Computed density, lattice parameter a and lattice parameter b across crystals of space group Pnma that contain hydrogen

Collected here are the density, lattice parameter a and lattice parameter b of 6 crystals of space group Pnma that contain hydrogen, as obtained from PET-OMat-S calculations in UPET 0.3.1.

```
crystal  density (g/cm³)   a (Å)   b (Å)
BaH2                4.11  6.8579  4.1730
PbHBrO              6.30  7.5012  4.1460
SrH2                3.32  6.3701  3.8603
CaH2                1.96  5.8900  3.5803
YbH2                9.41  5.7641  3.3472
MgH2                1.76  5.2444  3.1872
```

A tendency can be seen for the lattice parameter a to be larger in crystals whose lattice parameter b is larger. Against this trend, BaH2 has a larger lattice parameter b than PbHBrO (4.1730 Å and 4.1460 Å), but a lattice parameter a that is smaller, 6.8579 Å as opposed to 7.5012 Å.